For 13 vanadium-doped crystals, the table reports the substitution energy, distance to the site's neighbours and density of states near the Fermi level. These are calculated values: the unnamed code was used with HSE06 throughout.

| crystal | crystal structure | defect | substitution energy (eV) | mean distance to neighbours (Å) | DOS within 0.4 eV of the Fermi level (states/eV per atom) |
|---|---|---|---|---|---|
| Pd | fcc | V-doped, cell of 27 atoms | −2.3 | 2.6973 | 1.12 |
| Ta15W | Pm-3m | V-doped, cell of 32 atoms | 0.4 | 2.8279 | 1.05 |
| NbRu3 | Cu3Au type | V-doped, cell of 32 atoms | 0.4 | 2.6505 | 0.82 |
| Nb3Au2 | I4/mmm | V-doped, cell of 25 atoms | 0.2 | 2.9880 | 0.51 |
| Cr23C6 | Fm-3m | V-doped, cell of 29 atoms | −1.7 | 2.5652 | 0.49 |
| GaMo2C | P6_3/mmc | V-doped, cell of 32 atoms | −1.1 | 2.0006 | 0.44 |
| Ti5Si3 | P6_3/mcm | V-doped, cell of 48 atoms | −0.2 | 2.5520 | 0.41 |
| Ti2Rh | I4/mmm | V-doped, cell of 27 atoms | 0.5 | 2.8590 | 0.34 |
| Ta2Ni3 | P4/nmm | V-doped, cell of 40 atoms | 0.7 | 2.5157 | 0.33 |
| Nb3S4 | P6_3/m | V-doped, cell of 28 atoms | 0.4 | 2.5391 | 0.31 |
| TaMoN | P4/nmm | V-doped, cell of 24 atoms | 0.6 | 2.1843 | 0.23 |
| ZrB2 | P6/mmm | V-doped, cell of 24 atoms | 1.8 | 2.4726 | 0.14 |
| TaN | WC type | V-doped, cell of 36 atoms | 0.2 | 2.1952 | 0.03 |

In most cases, a crystal whose density of states near the Fermi level is higher also has a distance to the site's neighbours that is larger, although there are exceptions. V-doped GaMo2C and V-doped Nb3S4 go against this tendency. The density of states near the Fermi level of V-doped GaMo2C (0.44 states/eV per atom) is higher than that of V-doped Nb3S4 (0.31 states/eV per atom), yet its distance to the site's neighbours (2.0006 Å) is smaller than the distance to the site's neighbours of V-doped Nb3S4 (2.5391 Å). The distance to the site's neighbours ranges from 2.0006 Å for V-doped GaMo2C to 2.9880 Å for V-doped Nb3Au2.

Each defect here is neutral, and its energy is taken relative to the pure elements, with which atoms are exchanged.